# Films that contain oxygen: surface energy and minimum direct gap

This table holds surface energy and minimum direct gap for 11 films that contain oxygen. The calculations used PBEsol as implemented in VASP.

```
crystal      crystal structure    film  surface energy (J/m²)  minimum direct gap (eV)
TiSnO4(100)             Pmn2_1   7.7 Å                  1.794                     1.50
MgSnO2(010)             P2_1/m   7.0 Å                  0.791                     1.72
BaSrO2(110)             P4/mmm  10.7 Å                  0.368                     2.03
NbBO4(110)            I4_1/amd   6.6 Å                  1.478                     2.85
ZrTiO4(001)               C2/m  12.9 Å                  1.217                     3.03
NbAlO4(100)               P2_1   4.9 Å                  1.089                     3.03
SiGeO4(001)                 C2  19.0 Å                  1.274                     3.05
TiO2(10-11)             P3_221   7.8 Å                  0.275                     3.55
NaReO4(101)             I4_1/a   9.8 Å                  0.175                     3.71
RbSO2F(001)             P2_1/m  13.6 Å                  0.067                     4.05
CsReO4(001)           I4_1/amd   7.3 Å                  0.120                     4.26
```

Across the table, the surface energy ranges from 0.067 J/m² for RbSO2F(001) to 1.794 J/m² for TiSnO4(100). Where the minimum direct gap is larger, the surface energy is usually lower. The trend fails for SiGeO4(001) and BaSrO2(110). SiGeO4(001) has the larger minimum direct gap of the two, 3.05 eV against 2.03 eV. Still, its surface energy is higher, at 1.274 J/m² against 0.368 J/m². NbBO4(110) and MgSnO2(010) break the trend too. The minimum direct gap is 2.85 eV for NbBO4(110) and 1.72 eV for MgSnO2(010), so it is larger for NbBO4(110). The surface energy is 1.478 J/m² for NbBO4(110) and 0.791 J/m² for MgSnO2(010), so NbBO4(110)'s surface energy is higher.